Calculations with PBEsol, carried out in the unnamed code, provided the density and elastic constant C11 of the 14 crystals that contain gold given in the table.

| crystal | structure | density (g/cm³) | C11 (GPa) |
|---|---|---|---|
| AuPt | P4/mmm | 20.390 | 317 |
| CuAu7 | Fm-3m | 18.221 | 193 |
| Au2PdPt | P-6m2 | 18.166 | 320 |
| NbZnAu6 | P4/mmm | 16.507 | 153 |
| LiAu5 | F-43m | 14.900 | 147 |
| Ag3Au | Fm-3m | 12.830 | 119 |
| InAu4Sn2Sb | I4/mmm | 11.661 | 168 |
| Ni7Au | Fm-3m | 11.181 | 296 |
| InAuPdSn | P3m1 | 10.712 | 118 |
| InCuAu | half-Heusler | 10.612 | 96 |
| InAuSn | I4/mmm | 10.530 | 93 |
| LiScAuSn | F-43m | 8.433 | 82 |
| Sr2Au2AsP | P-6m2 | 8.030 | 161 |
| CdAu2GeTe4 | I-42m | 7.311 | 65 |

Where the elastic constant C11 is higher, the density is mostly higher too. One deviation from the trend is found when Ni7Au is compared with NbZnAu6: with a higher elastic constant C11 (296 GPa against 153 GPa), Ni7Au nevertheless has a density that is lower (11.181 g/cm³ against 16.507 g/cm³). The elastic constant C11 ranges from 65 GPa for CdAu2GeTe4 to 320 GPa for Au2PdPt.